Listed here are 12 crystals of space group P4mm with their volume per atom, density, formation energy and density of states near the Fermi level, all calculated with rVV10 using the unnamed code.

| crystal | volume per atom (Å³) | density (g/cm³) | formation energy (eV/atom) | DOS within 0.2 eV of the Fermi level (states/eV per atom) |
|---|---|---|---|---|
| GeSnTe2 | 31.86 | 5.8 | 0.0238 | 0.420 |
| CdPbSe2 | 28.96 | 6.8 | -0.3120 | 0.181 |
| CdSnSe2 | 28.56 | 5.7 | -0.2514 | 0.195 |
| CuGeSe2 | 23.25 | 5.3 | 0.0026 | 0.341 |
| CuSn3O4 | 17.31 | 5.8 | -1.2021 | 0.221 |
| CdAu2SnO4 | 16.31 | 8.8 | -0.4590 | 0.247 |
| CdAg2SnO4 | 15.93 | 6.7 | -0.5716 | 0.337 |
| CdCu2SnO4 | 14.57 | 6.0 | -0.7890 | 0.303 |
| HfCdCu2O4 | 12.79 | 7.8 | -1.3116 | 0.210 |
| ZnCuO2 | 12.46 | 5.4 | -0.8515 | 0.239 |
| CdCu2SiO4 | 11.41 | 6.0 | -0.8179 | 0.503 |
| ZnFeO2 | 11.03 | 5.8 | -0.9999 | 0.559 |

Where the volume per atom is larger, the formation energy is generally higher too. The tendency does not hold for CuSn3O4 and CdCu2SnO4. Here the crystal with the larger volume per atom, CuSn3O4 (17.31 Å³ against 14.57 Å³), has the lower formation energy (-1.2021 eV/atom against -0.7890 eV/atom).